# Calculated band gaps of crystals of space group F-43m that contain oxygen

Below are the band gaps of 10 crystals of space group F-43m that contain oxygen, obtained from HSE06@PBE calculations in GPAW 26.7.0. Before these calculations, the geometries were relaxed with r2SCAN. Unlike the other columns, the mean atomic mass comes from the formula, not from the calculations.

```json
[
  {"crystal": "NaCaHfNbO6", "mean atomic mass (u)": 43.05, "band gap (eV)": 4.439},
  {"crystal": "KCaZrTaO6", "mean atomic mass (u)": 44.73, "band gap (eV)": 4.611},
  {"crystal": "Mg4SiSnO8", "mean atomic mass (u)": 26.57, "band gap (eV)": 5.041},
  {"crystal": "MgZnIn4O8", "mean atomic mass (u)": 48.35, "band gap (eV)": 3.138},
  {"crystal": "SrCaHfPbO6", "mean atomic mass (u)": 60.94, "band gap (eV)": 4.316},
  {"crystal": "K2GaBO4", "mean atomic mass (u)": 27.84, "band gap (eV)": 5.241},
  {"crystal": "K2InBO4", "mean atomic mass (u)": 33.48, "band gap (eV)": 3.756},
  {"crystal": "ZnCdRh4O8", "mean atomic mass (u)": 51.24, "band gap (eV)": 2.361},
  {"crystal": "KNaNbBiO6", "mean atomic mass (u)": 46.00, "band gap (eV)": 2.427},
  {"crystal": "LaAgPbTeO6", "mean atomic mass (u)": 67.76, "band gap (eV)": 2.637}
]
```

Ordered by mean atomic mass, the crystals fall roughly into the reverse order of band gap. The trend does not hold for SrCaHfPbO6 relative to KNaNbBiO6. The mean atomic mass is higher for SrCaHfPbO6 (60.94 u) than for KNaNbBiO6 (46.00 u), while the band gap is larger for SrCaHfPbO6 (4.316 eV) than for KNaNbBiO6 (2.427 eV).